Results for point defects in crystals that contain magnesium: maximum shift of a host atom and maximum atomic spin moment

Calculations with PBE in VASP gave the maximum shift of a host atom and maximum atomic spin moment of the 11 point defects in crystals that contain magnesium listed here.

<table>
<tr><th>crystal</th><th>crystal structure</th><th>defect</th><th>max. shift of a host atom (Å)</th><th>max. spin moment of an atom (μB)</th></tr>
<tr><td>Mg3ZnO4</td><td>R-3m</td><td>Mg vacancy (site 1 of 2), cell of 31 atoms</td><td>0.2</td><td>0.25</td></tr>
<tr><td>MgZnGa4O8</td><td>F-43m</td><td>Zn-on-Ga antisite, cell of 28 atoms</td><td>0.1</td><td>0.12</td></tr>
<tr><td>Mg4NbAlO8</td><td>I-4</td><td>Mg vacancy, cell of 27 atoms</td><td>0.6</td><td>0.59</td></tr>
<tr><td>MgNiO2</td><td>R-3m</td><td>Mg vacancy, cell of 27 atoms</td><td>0.2</td><td>1.53</td></tr>
<tr><td>Mg2ZnO3</td><td>P-3m1</td><td>Mg vacancy, cell of 23 atoms</td><td>0.2</td><td>0.24</td></tr>
<tr><td>MgGa2O4</td><td>spinel</td><td>Ga vacancy, cell of 27 atoms</td><td>0.2</td><td>0.38</td></tr>
<tr><td>MgZnCdO3</td><td>Cm</td><td>Cd vacancy (site 1 of 2), cell of 35 atoms</td><td>0.2</td><td>0.32</td></tr>
<tr><td>MgF2</td><td>rutile</td><td>F vacancy, +1.5% biaxial strain in the (001) plane, cell of 23 atoms</td><td>0.0</td><td>0.04</td></tr>
<tr><td>MgZnO2</td><td>R-3m</td><td>Zn vacancy, cell of 31 atoms</td><td>0.1</td><td>0.25</td></tr>
<tr><td>Mg2SiGeO6</td><td>R3</td><td>Mg vacancy (site 2 of 2), cell of 39 atoms</td><td>0.1</td><td>0.26</td></tr>
<tr><td>MgSiP2</td><td>I-42d</td><td>Si-on-P antisite, cell of 32 atoms</td><td>0.1</td><td>0.19</td></tr>
</table>

Of all entries, the maximum atomic spin moment of the Mg vacancy in MgNiO2 was largest (1.53 μB), and that of the F vacancy in MgF2 was smallest (0.04 μB). Crystals with a larger maximum shift of a host atom mostly had a larger maximum atomic spin moment as well. Against this tendency, the maximum atomic spin moment of the Mg vacancy in Mg2ZnO3 (0.24 μB) was smaller than that of the Mg vacancy in Mg2SiGeO6 (0.26 μB), even though its maximum shift of a host atom was larger (0.2 Å against 0.1 Å).